# Reading a table of crystals of space group R-3m: formation energy and elastic constant C11

Here 12 crystals of space group R-3m are set out with their formation energy and elastic constant C11. None of these figures is measured: each was computed with PET-MAD-S 1.6 in UPET 0.3.1.

<table>
<tr><th>crystal</th><th>formation energy (eV/atom)</th><th>C11 (GPa)</th></tr>
<tr><td>NaAsF4</td><td>-2.30</td><td>103.12</td></tr>
<tr><td>Ti3Nb2N5</td><td>-1.65</td><td>411.44</td></tr>
<tr><td>NaInBr4</td><td>-1.18</td><td>29.59</td></tr>
<tr><td>Zr2V2C3N</td><td>-0.87</td><td>264.55</td></tr>
<tr><td>Zn5TeS4</td><td>-0.59</td><td>14.11</td></tr>
<tr><td>Al2Ga5N7</td><td>-0.56</td><td>525.78</td></tr>
<tr><td>Li7Au2N3</td><td>-0.40</td><td>120.43</td></tr>
<tr><td>Li4InCuSn2</td><td>-0.25</td><td>91.85</td></tr>
<tr><td>Ge4SeS3</td><td>-0.16</td><td>102.58</td></tr>
<tr><td>AgAu3Se2</td><td>0.08</td><td>96.78</td></tr>
<tr><td>CaAs2C</td><td>0.10</td><td>34.87</td></tr>
<tr><td>Zn6InBi</td><td>0.13</td><td>105.16</td></tr>
</table>

Knowing the elastic constant C11 of a crystal in this table tells us little about its formation energy.